Table of ionisation energy and band gap for films that contain gallium

For 13 films that contain gallium, the ionisation energy and band gap were calculated with PBE+D3(BJ), using GPAW 26.7.0, and are given below. The geometries used here came from an earlier relaxation with PBE.

```
crystal            crystal structure                    film  ionisation energy (eV)  band gap (eV)
AlGaO3(100)                     C2/m                  11.8 Å                     6.8            3.0
Ga2O3(0001)                     R-3c                   4.5 Å                     6.2            2.3
GaN(110)                 zinc blende                   9.6 Å                     5.8            1.5
Ga2PN(11-20)                     R3m                   3.6 Å                     5.7            2.3
Al2GaP3(010)                      Cc                  11.7 Å                     5.6            1.2
Ga2AsP(100)                   Pmn2_1                   7.9 Å                     5.3            1.6
Ga2SbP(100)                   Pmn2_1                   6.2 Å                     5.2            0.7
GaP(10-10)                  wurtzite                  13.4 Å                     5.2            1.4
AlGa2SbAs2(11-20)               P3m1                   4.2 Å                     5.1            1.5
Ga6As5P(010)                      Cm                  18.2 Å                     4.9            0.9
AlGaSbAs(11-20)                 P3m1                  10.6 Å                     4.7            1.0
AlGaBiSb(11-20)                    –  9 Å, Bi at the surface                     4.4            0.6
GaBi(110)                zinc blende                   4.6 Å                     4.4            0.6
```

The 4 crystals that contain antimony had a mean ionisation energy of 4.8 eV, the others one of 5.5 eV. Crystals with a larger band gap mostly had a higher ionisation energy as well. AlGa2SbAs2(11-20) and Al2GaP3(010) went against this. With a band gap of 1.5 eV, AlGa2SbAs2(11-20) exceeded Al2GaP3(010), at 1.2 eV, yet the ionisation energy of AlGa2SbAs2(11-20) was 5.1 eV and thus lower than the 5.6 eV of Al2GaP3(010).